## Maximum gap near the Fermi level, defect formation energy and maximum atomic spin moment of sodium vacancies

The table below contains 10 sodium vacancies. For each of them it gives the maximum gap near the Fermi level, defect formation energy and maximum atomic spin moment, which were calculated with PBEsol using VASP 6.6.1.

| crystal | crystal structure | defect | max. gap near the Fermi level (eV) | defect formation energy (eV) | max. spin moment of an atom (μB) |
|---|---|---|---|---|---|
| Na4LiF5 | R-3m | Na vacancy (site 1 of 2), cell of 29 atoms | 6.53 | 6.17 | 0.1 |
| Cs2NaCl3 | P-3m1 | Na vacancy, cell of 23 atoms | 4.73 | 4.76 | 0.1 |
| Na6BrCl5 | C2/m | Na vacancy (next to 1 Br and 5 Cl), cell of 35 atoms | 4.73 | 4.77 | 0.2 |
| Na2SeO3 | P321 | Na vacancy (site 2 of 3), cell of 35 atoms | 3.99 | 4.07 | 0.1 |
| NaBiF6 | Fm-3m | Na vacancy, cell of 31 atoms | 2.86 | 7.54 | 0.1 |
| NaInO2 | R-3m | Na vacancy, cell of 27 atoms | 2.12 | 4.17 | 0.1 |
| Na5ReO6 | C2/m | Na vacancy (site 2 of 3), cell of 35 atoms | 2.08 | 3.78 | 0.3 |
| NaMnCl3 | R-3 | Na vacancy, cell of 29 atoms | 1.68 | 3.07 | 4.4 |
| NaCoO2 | P6_3/mmc | Na vacancy, cell of 31 atoms | 0.69 | 1.60 | 0.1 |
| NaMnO2 | P-1 | Na vacancy, cell of 23 atoms | 0.57 | 1.64 | 3.5 |

The defect formation energy ranges from 1.60 eV for the Na vacancy in NaCoO2 to 7.54 eV for the Na vacancy in NaBiF6. In most cases, a crystal whose defect formation energy is higher also has a maximum gap near the Fermi level that is larger, although there are exceptions. The Na vacancy in NaBiF6 and the Na vacancy in Cs2NaCl3 go against this tendency. The defect formation energy of the Na vacancy in NaBiF6 (7.54 eV) is higher than that of the Na vacancy in Cs2NaCl3 (4.76 eV), yet its maximum gap near the Fermi level (2.86 eV) is smaller than the maximum gap near the Fermi level of the Na vacancy in Cs2NaCl3 (4.73 eV).

For all defects, the charge is zero and the energy is based on exchanging atoms with the pure elements.